Gathered in the table are 12 boron-doped crystals, together with their maximum gap near the Fermi level and distance to the site's neighbours as calculated with the unnamed plane-wave code using PBE.

```
crystal    crystal structure                     defect  max. gap near the Fermi level (eV)  mean distance to neighbours (Å)
Si5GeN8                  I-4  B-doped, cell of 56 atoms                                 3.5                             1.64
BeF2                  P3_121  B-doped, cell of 27 atoms                                 7.8                             1.43
SnC                   P6_3mc  B-doped, cell of 36 atoms                                 0.5                             2.23
SiGe                    P2_1  B-doped, cell of 32 atoms                                 0.4                             2.12
Mg3Zn2O5                Immm  B-doped, cell of 50 atoms                                 2.2                             1.89
SiSn                     R3m  B-doped, cell of 30 atoms                                 0.3                             2.33
HfSi5C6                   Pm  B-doped, cell of 24 atoms                                 0.8                             2.00
Mg2SiSnO6                 R3  B-doped, cell of 40 atoms                                 2.9                             2.22
SiO2                P4_2/mnm  B-doped, cell of 24 atoms                                 4.9                             1.94
SiC                   P6_3mc  B-doped, cell of 32 atoms                                 1.5                             1.95
Mg4CdO5                 I4/m  B-doped, cell of 40 atoms                                 1.8                             2.03
ZnTe             zinc blende  B-doped, cell of 32 atoms                                 0.9                             2.41
```

The data suggest that the maximum gap near the Fermi level is generally smaller in crystals whose distance to the site's neighbours is larger. A counterexample is provided by B-doped Mg2SiSnO6, whose distance to the site's neighbours is larger than that of B-doped HfSi5C6 (2.22 Å against 2.00 Å) while its maximum gap near the Fermi level is larger (2.9 eV against 0.8 eV). With almost matching distances to the site's neighbours of 1.94 Å and 1.95 Å, B-doped SiO2 and B-doped SiC nonetheless differ distinctly in maximum gap near the Fermi level (4.9 eV versus 1.5 eV). Those 3 crystals in the table that contain tin show a mean distance to the site's neighbours of 2.26 Å, the rest one of 1.93 Å. The distance to the site's neighbours spans the range from 1.43 Å for B-doped BeF2 to 2.41 Å for B-doped ZnTe.